Table of formation energy, Young's modulus and transverse speed of sound for crystals of space group C2/m

Here we compare 15 crystals of space group C2/m. We calculate their formation energy, Young's modulus and transverse speed of sound with PBEsol, using VASP 6.6.1.

| crystal | formation energy (eV/atom) | Young's modulus (GPa) | transverse speed of sound (km/s) |
|---|---|---|---|
| Al2InCu3O6 | -1.796 | 171.65 | 3.37 |
| LiNbO3 | -2.630 | 102.50 | 3.09 |
| Ca2Mg4Te3S3 | -1.311 | 66.75 | 2.64 |
| Ti5VC6 | -0.861 | 485.00 | 6.23 |
| LaY2Cu3O6 | -2.411 | 88.28 | 2.47 |
| Sc2GaIn3N6 | -0.607 | 272.11 | 3.92 |
| Ca2MgC3N6 | -0.859 | 62.57 | 3.09 |
| Ca2TaBiO6 | -2.626 | 149.76 | 2.88 |
| Rb2LuYMg8Sb8 | -0.539 | 63.82 | 2.36 |
| Sc3InN4 | -1.500 | 331.29 | 4.95 |
| In2IBr | -0.657 | 25.65 | 1.33 |
| Al3Cu | -0.052 | 105.94 | 3.14 |
| CsK2La3S6 | -1.904 | 56.27 | 2.40 |
| TiZnO3 | -2.392 | 112.46 | 2.99 |
| AlIn4N5 | -0.078 | 285.26 | 3.80 |

- The formation energy ranges from -2.630 eV/atom for LiNbO3 to -0.052 eV/atom for Al3Cu.
- We see no clear link between the formation energy and the transverse speed of sound here.
- If we take the 5 crystals that contain oxygen, their formation energy averages -2.371 eV/atom. The rest average -0.837 eV/atom.